## Computed volume per atom and density for elemental crystals

Below are calculated volume per atom and density for 16 elemental crystals. The values come from RPBE calculations run in the unnamed code.

| crystal | structure | volume per atom (Å³) | density (g/cm³) |
|---|---|---|---|
| Pt | Cmcm | 17.02 | 19.03 |
| Os | diamond | 21.73 | 14.54 |
| Bi | R-3m | 38.89 | 8.92 |
| Co | hcp | 11.18 | 8.75 |
| Co | P-3m1 | 11.19 | 8.74 |
| Cd | hcp | 24.10 | 7.75 |
| Sn | I4/mmm | 28.89 | 6.82 |
| In | hcp | 29.04 | 6.57 |
| Se | fcc | 21.02 | 6.24 |
| V | hcp | 14.21 | 5.95 |
| Ga | Cmcm | 19.91 | 5.81 |
| Ti | hcp | 17.90 | 4.44 |
| Ba | P6/mmm | 69.61 | 3.28 |
| Al | hcp | 16.93 | 2.65 |
| Si | Ia-3 | 18.77 | 2.48 |
| Na | hcp | 39.55 | 0.96 |

No systematic dependence of the density on the volume per atom is apparent. The density follows from the mean atomic mass (u) over the volume per atom (Å³), times 1.6605 for g/cm³. Pt marks the upper end of the density range with 19.03 g/cm³, and Na the lower end with 0.96 g/cm³.